This table covers 9 single layers. Its columns give the ionisation energy, band gap and electron affinity. The numbers come from revPBE+D3(BJ) calculations run in CP2K 2026.2.

```
crystal    ionisation energy (eV)  band gap (eV)  electron affinity (eV)
AlN                          5.25            3.1                     2.1
CuI                          4.60            2.2                     2.4
GaN                          5.16            2.2                     3.0
CdCl2                        7.96            4.1                     3.9
BP                           5.13            0.9                     4.2
Bi2S3                        6.32            1.2                     5.1
SnS2                         6.96            1.6                     5.4
GeSnSe2S2                    5.99            0.4                     5.6
BrO3                         8.12            0.7                     7.4
```

There is a tendency in the table. Crystals with a larger electron affinity generally show a smaller band gap. It holds for most crystals, but not necessarily for all. Take CdCl2 and CuI as a counterexample. Their electron affinity values are 3.9 eV and 2.4 eV. Their band gap values are 4.1 eV and 2.2 eV. So CdCl2 has the larger electron affinity, but its band gap is larger. SnS2 and BP give a further exception. Look first at the electron affinity. SnS2 has 5.4 eV, and BP has 4.2 eV. Now look at the band gap. SnS2 has 1.6 eV, and BP has 0.9 eV. So the band gap of SnS2 is larger, even though its electron affinity is larger. Some crystals contain sulfur. There are 3 of them. On average, their band gap is 1.1 eV. For the others, the average is 2.2 eV. The band gap is largest for CdCl2. Its value is 4.1 eV. The band gap is smallest for GeSnSe2S2. Its value is 0.4 eV.